The table below gathers 13 crystals of four elements and gives their elastic constant C11, elastic constant C13 and mean nearest-neighbour distance, all calculated with MACE-MPA-0 in MACE.

| crystal | structure | C11 (GPa) | C13 (GPa) | mean nearest-neighbour distance (Å) |
|---|---|---|---|---|
| Ti4AlInC2 | P-6m2 | 260.4 | 73 | 2.33 |
| Al2Ga2PN3 | P3m1 | 222.7 | 82 | 1.99 |
| MgGeBiN | P3m1 | 59.0 | 20 | 2.16 |
| BaLiPdH3 | P6_3/mmc | 73.2 | 14 | 2.04 |
| CaPt3PbO8 | R3m | 196.0 | 74 | 2.10 |
| Sc2CdSnO6 | P-6m2 | 200.4 | 79 | 2.07 |
| Zn3Tl2TeN2 | P6/mmm | 85.1 | 13 | 2.33 |
| SnPb3Te3S | P4/mmm | 64.8 | 12 | 3.11 |
| ZrCrCN | P4/mmm | 469.4 | 70 | 2.18 |
| ZnAg2SnO4 | P-3m1 | 130.2 | 75 | 2.09 |
| YbLaAl2O6 | P-3m1 | 133.9 | 103 | 1.96 |
| Al5GaAg6O12 | P-31m | 261.6 | 68 | 2.00 |
| SrZrNi2Sb2 | R3m | 135.5 | 38 | 2.65 |

The mean nearest-neighbour distance spans a range from 1.96 Å for YbLaAl2O6 up to 3.11 Å for SnPb3Te3S. In most cases, the crystals with the larger mean nearest-neighbour distance turn out to be the ones with the lower elastic constant C13.

Ti4AlInC2 and BaLiPdH3 go against the tendency: Ti4AlInC2 has the larger mean nearest-neighbour distance of the two (2.33 Å against 2.04 Å), while its elastic constant C13 is higher (73 GPa against 14 GPa). Likewise, the mean nearest-neighbour distance of CaPt3PbO8 is larger than that of Al5GaAg6O12, 2.10 Å against 2.00 Å, and still its elastic constant C13 is higher, with 74 GPa for CaPt3PbO8 compared with 68 GPa for Al5GaAg6O12.